## A table of maximum zone-centre phonon frequency without LO shift, mean nearest-neighbour distance and Debye temperature for crystals that contain iron

We report the maximum zone-centre phonon frequency without LO shift, mean nearest-neighbour distance and Debye temperature of 13 crystals that contain iron, calculated at the EAM level with LAMMPS.

| crystal | structure | max. phonon at Γ, no LO shift (cm⁻¹) | mean nearest-neighbour distance (Å) | elastic Debye temperature (K) |
|---|---|---|---|---|
| FeCo2Pd | P4/mmm | 268.1 | 2.5947 | 347 |
| Fe3Pt | Cu3Au type | 262.2 | 2.5650 | 249 |
| Fe3Ni4Pd2Pt3 | Pmm2 | 277.3 | 2.5366 | 290 |
| Fe4Co2NiPt | C2/m | 290.0 | 2.5022 | 292 |
| Fe3Au | Cu3Au type | 222.6 | 2.6348 | 267 |
| Fe3Ni4Pd4Pt | Pmm2 | 281.9 | 2.5459 | 317 |
| Fe2CoNi | R-3m | 294.9 | 2.5143 | 354 |
| Fe2CoPd | P2/m | 277.1 | 2.5890 | 325 |
| Fe6Co | C2/m | 311.1 | 2.4670 | 457 |
| Fe3Ni4Pt | P4/mmm | 302.0 | 2.4833 | 337 |
| FeCo2Pd | P4mm | 290.5 | 2.5121 | 338 |
| FeNi3Pd2 | P4mm | 282.3 | 2.5516 | 327 |
| Fe3Pd4Pt | Pmmm | 245.7 | 2.6596 | 315 |

The maximum zone-centre phonon frequency without LO shift and the mean nearest-neighbour distance broadly move in opposite directions: where the maximum zone-centre phonon frequency without LO shift is higher, the mean nearest-neighbour distance is mostly smaller. Compare Fe2CoNi and Fe4Co2NiPt: the maximum zone-centre phonon frequency without LO shift is higher for Fe2CoNi (294.9 cm⁻¹ against 290.0 cm⁻¹), while the mean nearest-neighbour distance of Fe2CoNi is larger (2.5143 Å against 2.5022 Å). The mean nearest-neighbour distance is largest for Fe3Pd4Pt (2.6596 Å) and smallest for Fe6Co (2.4670 Å).